This report covers 7 crystals of space group R-3m. Their densities of states near the Fermi level were obtained from LDA calculations carried out with Quantum ESPRESSO. The crystal structures were relaxed beforehand with r2SCAN+D3(BJ), a different method from the one used for these values. The mean atomic mass is not a calculated property here. It is taken straight from the composition given by the formula.

| crystal | mean atomic mass (u) | DOS within 0.2 eV of the Fermi level (states/eV per atom) |
|---|---|---|
| ScCl | 40.2 | 1.82 |
| YCl | 62.2 | 1.77 |
| LaCl | 87.2 | 1.74 |
| In2Te3 | 122.5 | 0.32 |
| TaS2 | 81.7 | 0.53 |
| Ba2N | 96.2 | 0.67 |
| In2Se3 | 93.3 | 0.10 |

Crystals with a higher density of states near the Fermi level tend to have a lower mean atomic mass, though this is not a strict rule. An example that breaks the trend is LaCl, which has a higher density of states near the Fermi level than TaS2 (1.74 states/eV per atom and 0.53 states/eV per atom) but a mean atomic mass that is higher (87.2 u and 81.7 u).